**Crystals of space group Fm-3m that contain antimony, formation energy, band gap and mean nearest-neighbour distance**

Table of formation energy, band gap and mean nearest-neighbour distance for 10 crystals of space group Fm-3m that contain antimony. The calculations were done in VASP 6.6.1 with PBE. The mean atomic mass doesn't depend on the calculations at all. It follows from the formula.

```
crystal     mean atomic mass (u)  formation energy (eV/atom)  band gap (eV)  mean nearest-neighbour distance (Å)
AlFe6SbN2                  51.18                       -0.08           0.00                                2.087
Pt7Sb                     185.92                       -0.10           0.00                                2.844
Ni3Sb                      74.46                       -0.11           0.00                                2.569
Na3Sb                      47.68                       -0.42           0.40                                3.260
Ca2SbPSe6                  70.67                       -0.46           0.00                                2.697
Ca2SbPS6                   42.52                       -0.55           0.00                                2.528
Cs2AgSbI6                 125.69                       -0.95           0.42                                3.277
Cs2AgSbBr6                 97.49                       -1.18           0.88                                3.069
Cs2AgSbCl6                 70.81                       -1.33           1.38                                2.912
Ba2LaSbO6                  63.13                       -2.61           3.83                                2.267
```

There is a general tendency for a higher formation energy to come with a smaller band gap. Na3Sb and Ca2SbPS6 don't fit this. The formation energy of Na3Sb is higher (-0.42 eV/atom vs. -0.55 eV/atom), but its band gap of 0.40 eV is larger than the 0.00 eV of Ca2SbPS6. The band gap drops steadily down the group: Cs2AgSbCl6 1.38 eV, Cs2AgSbBr6 0.88 eV, Cs2AgSbI6 0.42 eV.

One caveat: calculations of this type can't tell whether all of these crystals can be made, and some are only on paper.